**Results for crystals that contain mercury, transverse speed of sound, elastic constant C44, density and elastic constant C13**

The table lists 11 crystals that contain mercury. For each, the transverse speed of sound, elastic constant C44, density and elastic constant C13 come from PET-MAD-S 1.6 calculations run in UPET 0.3.1.

```
crystal,transverse speed of sound (km/s),C44 (GPa),density (g/cm³),C13 (GPa)
MgHg2Te2Se (P3m1),1.18,6.90,6.4,29
Cd5HgTe4Se2 (P3m1),1.34,8.25,6.0,29
HgZnTe2 (P3m1),1.43,10.21,6.8,27
HgS (wurtzite),1.32,10.44,7.4,40
HgTe (P3_121),0.93,11.81,8.2,11
HgSe (wurtzite),1.33,11.98,7.8,32
Zn2Cd2HgS5 (R3m),1.97,16.77,5.1,45
Zn2HgTe2S (P3m1),1.82,19.14,6.2,32
MgHgS2 (P-4m2),1.83,25.09,4.9,50
Cu2HgPbS4 (I-42m),1.83,28.74,6.2,57
AlGaHgSe4 (I-4),1.95,30.70,5.6,31
```

On the whole, the density is lower where the transverse speed of sound is higher. Compare HgSe with MgHg2Te2Se: transverse speed of sound 1.33 km/s against 1.18 km/s, density 7.8 g/cm³ against 6.4 g/cm³. The transverse speed of sound of HgSe is higher, and still its density is higher.

The transverse speed of sound is highest for Zn2Cd2HgS5 (1.97 km/s) and lowest for HgTe (0.93 km/s). Split the table by whether the crystals contain sulfur: the 5 that do average 1.75 km/s in transverse speed of sound, the others 1.36 km/s. For Cd5HgTe4Se2 and HgS, the transverse speed of sound hardly differs (1.34 km/s, 1.32 km/s), while the density does (6.0 g/cm³, 7.4 g/cm³). Calculations of this kind do not show whether all of these crystals can be made, and some of them exist only on paper.